**Minimum direct gaps, computed for crystals that contain oxygen**

GPAW calculations with HSE06@PBE supplied the minimum direct gaps of the 9 crystals that contain oxygen tabulated below. The crystal structures had been relaxed with PBE before these calculations. Only the formula is needed for the mean atomic mass, which is therefore not a result of the calculations.

| crystal | structure | mean atomic mass (u) | minimum direct gap (eV) |
|---|---|---|---|
| Li2PdP2O7 | Imma | 25 | 2.717 |
| HfTeH2O6 | R-3 | 40 | 4.275 |
| CsLiNb2O6 | R3 | 42 | 5.932 |
| SrZrO3 | Amm2 | 45 | 5.666 |
| AlIn3O6 | R3 | 47 | 3.156 |
| LaY5O9 | Cm | 48 | 5.749 |
| MgZrTa2O8 | Cm | 50 | 5.225 |
| CdPdO2 | Pmna | 63 | 2.289 |
| Ba2SrHf3O9 | P-3m1 | 69 | 5.598 |

In this set the minimum direct gap is largest for CsLiNb2O6 (5.932 eV) and smallest for CdPdO2 (2.289 eV). The mean atomic mass gives little guide to the minimum direct gap here.